Computed mean nearest-neighbour distance, electron affinity and minimum direct gap of films with (100) faces

The following table covers 10 films with (100) faces and gives their mean nearest-neighbour distance, electron affinity and minimum direct gap as calculated with PBEsol in GPAW.

| crystal | crystal structure | film | mean nearest-neighbour distance (Å) | electron affinity (eV) | minimum direct gap (eV) |
|---|---|---|---|---|---|
| BaCu2S2(100) | I4/mmm | 3.9 Å | 2.35 | 1.89 | 0.37 |
| BaIF(100) | P4/nmm | 4.6 Å | 2.85 | 2.29 | 4.13 |
| MgGe3SnO8(100) | – | 10 Å, Sn at the surface | 1.91 | 2.77 | 3.42 |
| ZrS2(100) | Pca2_1 | 6.4 Å | 2.41 | 3.13 | 1.20 |
| ScTaO4(100) | I-4m2 | 3.9 Å | 1.93 | 3.23 | 4.60 |
| KAg2SbTe4(100) | I-42m | 18.3 Å | 2.81 | 4.20 | 0.38 |
| SiGeO4(100) | P2_1 | 4.3 Å | 1.66 | 4.33 | 4.14 |
| AlInP2(100) | P-4m2 | 18.0 Å | 2.42 | 4.37 | 1.41 |
| Cd2HgSe2S(100) | Imm2 | 6.4 Å | 2.55 | 4.38 | 1.17 |
| NbSi2BiO8(100) | I-4m2 | 10.2 Å | 1.73 | 4.74 | 1.74 |

Across the table, the electron affinity and the mean nearest-neighbour distance vary without a clear connection. The electron affinity hardly separates SiGeO4(100) (4.33 eV) from Cd2HgSe2S(100) (4.38 eV), while the mean nearest-neighbour distance does: 1.66 Å against 2.55 Å.